The table contains 10 crystals of three elements together with their elastic constant C12, elastic constant C13 and transverse speed of sound, which were calculated with PBE in SIESTA.

| crystal | structure | C12 (GPa) | C13 (GPa) | transverse speed of sound (km/s) |
|---|---|---|---|---|
| AlAgTe2 | I-42d | 43.31 | 44 | 1.85 |
| CdHg4Te5 | I-4m2 | 19.68 | 32 | 1.43 |
| CdCuO2 | P4/mmm | 166.71 | 56 | 2.56 |
| LiHgO | P4/mmm | 7.11 | 25 | 2.07 |
| MgHfO3 | R32 | 115.18 | 86 | 3.18 |
| TiAl6W | P4/mmm | 114.36 | 53 | 4.18 |
| LiRuN | P6_3mc | 189.93 | 37 | 2.49 |
| ZrCdO3 | R32 | 136.16 | 89 | 2.55 |
| HgCdTe2 | R3m | 29.56 | 25 | 1.33 |
| InAlSb2 | R3m | 27.11 | 23 | 2.25 |

- At the top end, the transverse speed of sound of TiAl6W was 4.18 km/s. At the bottom end was HgCdTe2, with a transverse speed of sound of 1.33 km/s.
- When the crystals were compared, those with a higher elastic constant C13 mostly also had a higher transverse speed of sound.
- The trend was broken by CdHg4Te5 and InAlSb2: although the elastic constant C13 of CdHg4Te5 (32 GPa) was higher than that of InAlSb2 (23 GPa), its transverse speed of sound (1.43 km/s) was lower than that of InAlSb2 (2.25 km/s).
- A second departure from the tendency appeared for ZrCdO3 against TiAl6W. The higher elastic constant C13 belonged to ZrCdO3 (89 GPa, compared with 53 GPa for TiAl6W), but the transverse speed of sound we calculated for ZrCdO3 (2.55 km/s) is lower than that for TiAl6W (4.18 km/s).